The table lists band gap and ionisation energy for 8 films that contain phosphorus, calculated with LDA in VASP.

| crystal | crystal structure | film | band gap (eV) | ionisation energy (eV) |
|---|---|---|---|---|
| Ba2PCl(11-20) | R-3m | 11.4 Å | 0.66 | 3.21 |
| B6AsP2N3(10-10) | P31m | 13.0 Å | 0.16 | 4.42 |
| In3SbP2(110) | – | 12 Å, Sb at the surface | 0.33 | 4.42 |
| Ga2SbP(11-20) | – | 8 Å, Sb at the surface | 0.78 | 5.04 |
| Al2Ga2As3P(11-20) | R3m | 9.8 Å | 0.69 | 5.40 |
| Al3As2P(100) | I-4m2 | 7.9 Å | 1.09 | 5.63 |
| AlB3As2P2(11-20) | R3m | 3.4 Å | 1.34 | 5.76 |
| Si6PN5O3(110) | – | 14 Å, P at the surface | 1.86 | 5.98 |

The largest band gap belongs to Si6PN5O3(110), at 1.86 eV. The smallest band gap belongs to B6AsP2N3(10-10), at 0.16 eV. Crystals with a higher ionisation energy mostly have a larger band gap. The trend does not hold for B6AsP2N3(10-10) and Ba2PCl(11-20). B6AsP2N3(10-10) has the higher ionisation energy, 4.42 eV against 3.21 eV, but its band gap is smaller, 0.16 eV against 0.66 eV.